Computed maximum shift of a host atom, outward shift of the neighbours and defect formation energy for a set of point defects in crystals that contain gold

The maximum shift of a host atom, outward shift of the neighbours and defect formation energy given here for 10 point defects in crystals that contain gold were obtained by calculation, with SevenNet-0 as the method and SevenNet 0.13.0 as the code.

```
crystal      crystal structure                                                                 defect  max. shift of a host atom (Å)  mean outward shift of neighbours (Å)  defect formation energy (eV)
CaAl8Au4Si                P4mm                      Au-on-Al antisite (site 1 of 4), cell of 28 atoms                           0.09                                  0.08                          -0.3
Sr2AgAuP2                P-6m2                                     P-on-Au antisite, cell of 24 atoms                           0.14                                  0.04                           0.8
Zr2AuIrSn2                 R3m                                           Au vacancy, cell of 23 atoms                           0.15                                 -0.12                           1.4
LaAuGe                  P6_3mc                                           Ge vacancy, cell of 23 atoms                           0.16                                 -0.16                           1.5
CuAu7                     C2/m                             Au vacancy (site 3 of 4), cell of 23 atoms                           0.16                                 -0.05                           0.4
CaAl9CoAu                P-6m2                             Al vacancy (2-fold site), cell of 23 atoms                           0.36                                 -0.06                           0.8
RbAuSe                    Cmcm  Rb vacancy, +1.6% biaxial strain in the (100) plane, cell of 23 atoms                           0.42                                 -0.04                           1.8
Na6CuAuO4                 Cmmm                             Na vacancy (site 2 of 4), cell of 47 atoms                           0.45                                  0.16                           2.1
Na4AuPd3Pb4               C222                                           Na vacancy, cell of 23 atoms                           0.51                                 -0.06                           0.7
In4Au                   I4/mmm                            In vacancy (12-fold site), cell of 24 atoms                           0.56                                 -0.02                           0.1
```

The largest outward shift of the neighbours in this set belongs to the Na vacancy in Na6CuAuO4 (0.16 Å), and the smallest outward shift of the neighbours belongs to the Ge vacancy in LaAuGe (-0.16 Å). In this table, defect formation energy and outward shift of the neighbours show no clear relation to each other. The defect energies are for neutral defects, where atoms are exchanged with the pure elements.